Below are 17 crystals of four elements, each with its product of resistivity and mean free path and maximum zone-centre phonon frequency without LO shift as calculated with PBEsol in the unnamed plane-wave code.

```
crystal	structure	resistivity × mean free path (×10⁻¹⁶ Ω m²)	max. phonon at Γ, no LO shift (cm⁻¹)
GaAuPdSb	P3m1	12.4	188.81
Al3AgPtRh	P4mm	12.6	351.91
NbAlRhRu	P4mm	10.5	347.52
TiAlIrW	F-43m	7.8	322.10
NbAlCoRh	P4mm	8.7	344.63
TiV2CN2	P-6m2	10.7	700.05
TaAlWMo	F-43m	6.7	320.01
TiAlNiAg	P4mm	8.1	296.16
TiW2CN2	Cm	70.8	719.47
Al3NiIrRu	P4mm	15.1	408.55
Al3CoNiRu	P4mm	15.5	393.22
ZrTiSi2Ge2	F222	13.2	387.24
Ti2Mo2SiGe	P4mm	11.3	385.74
TiTaWC3	Imm2	8.1	673.26
TiVIrMo	F-43m	23.0	276.82
ZrTiMoN3	Imm2	9.3	562.50
TiNbPtRu	P4mm	18.3	296.10
```

TaAlWMo marks the lower end of the product of resistivity and mean free path values with 6.7 ×10⁻¹⁶ Ω m², and TiW2CN2 the upper end with 70.8 ×10⁻¹⁶ Ω m². The product of resistivity and mean free path does not follow the maximum zone-centre phonon frequency without LO shift in any clear way here. Among the 3 crystals that contain nitrogen, the mean product of resistivity and mean free path is 30.3 ×10⁻¹⁶ Ω m², against 12.2 ×10⁻¹⁶ Ω m² for all other entries.